### Computed density and formation energy of crystals of space group P4/mbm

Scope: 15 crystals of space group P4/mbm. Quantities: density and formation energy. All were calculated with LDA in VASP 6.6.1.

```
crystal    density (g/cm³)  formation energy (eV/atom)
Ta3Be2              13.759                     -0.1481
WSe3                 5.418                      0.1687
Sr2ZrRuO6            6.228                     -2.9616
SrNbO3               6.023                     -3.2923
SrHfO3               7.936                     -3.8056
Hf3Si2              11.429                     -0.8678
Ca2Au2Pb             9.700                     -0.7467
SrSnO3               6.528                     -2.6281
Ta3Ga2              14.272                     -0.3387
YB4                  4.501                     -0.6391
Zr3Si2               6.118                     -0.9601
LaB4                 5.616                     -0.5890
Sr2HfRuO6            7.479                     -3.0142
Ta3Cd2              13.966                      0.6552
LuB4                 7.707                     -0.5658
```

The formation energy of Ta3Cd2 is the highest in the set (0.6552 eV/atom). The formation energy of SrHfO3 is the lowest (-3.8056 eV/atom). No clear link between the formation energy and the density appears in these results. The 5 crystals that contain strontium have a mean formation energy of -3.1404 eV/atom. The others average -0.4031 eV/atom.